Calculated mean nearest-neighbour distance, elastic constant C11, elastic constant C12 and elastic constant C44 for crystals that contain lithium

For 13 crystals that contain lithium, the mean nearest-neighbour distance, elastic constant C11, elastic constant C12 and elastic constant C44 were calculated with PET-OMat-S using UPET 0.3.1. The results are collected in the following table.

| crystal | structure | mean nearest-neighbour distance (Å) | C11 (GPa) | C12 (GPa) | C44 (GPa) |
|---|---|---|---|---|---|
| Li2V3MnO8 | R3m | 1.97 | 208.1 | 116.3 | 29.2 |
| Li2TiWO6 | R3 | 1.92 | 220.3 | 97.1 | 15.3 |
| Li2IrOsO6 | R3 | 1.93 | 260.3 | 71.8 | 94.9 |
| Li2BSb | Heusler | 2.69 | 36.6 | 45.0 | 8.7 |
| LiCuS | P4_2/mmc | 2.41 | 110.3 | 42.4 | 38.4 |
| Li4CuAgAs2 | R3m | 2.61 | 111.4 | 39.7 | 22.1 |
| Li4InAgGe2 | R-3m | 2.70 | 82.0 | 29.3 | 12.9 |
| LiAl2AgTe4 | I-4 | 2.69 | 47.2 | 27.0 | 20.6 |
| LiAlGe | P4/nmm | 2.63 | 82.3 | 26.3 | 18.1 |
| LiCl | rock salt | 2.57 | 51.4 | 22.4 | 25.9 |
| Li4SeS | R-3m | 2.50 | 74.8 | 20.2 | 27.2 |
| Li5AlAgSn | R3m | 2.76 | 77.5 | 20.0 | 19.7 |
| Na5Li3 | Im-3m | 3.41 | 10.5 | 8.6 | 7.5 |

- The largest mean nearest-neighbour distance in the table belongs to Na5Li3 (3.41 Å), whereas the smallest mean nearest-neighbour distance is found for Li2TiWO6 (1.92 Å).
- Crystals with a higher elastic constant C11 tend to have a smaller mean nearest-neighbour distance, although the relation is not strict.
- Against this tendency, Li4InAgGe2 has a higher elastic constant C11 than LiCl (82.0 GPa and 51.4 GPa) but a larger mean nearest-neighbour distance (2.70 Å and 2.57 Å).
- LiAlGe and Li4SeS also depart from the tendency. The elastic constant C11 of LiAlGe is higher (82.3 GPa compared with 74.8 GPa), but its mean nearest-neighbour distance is larger, at 2.63 Å against 2.50 Å for Li4SeS.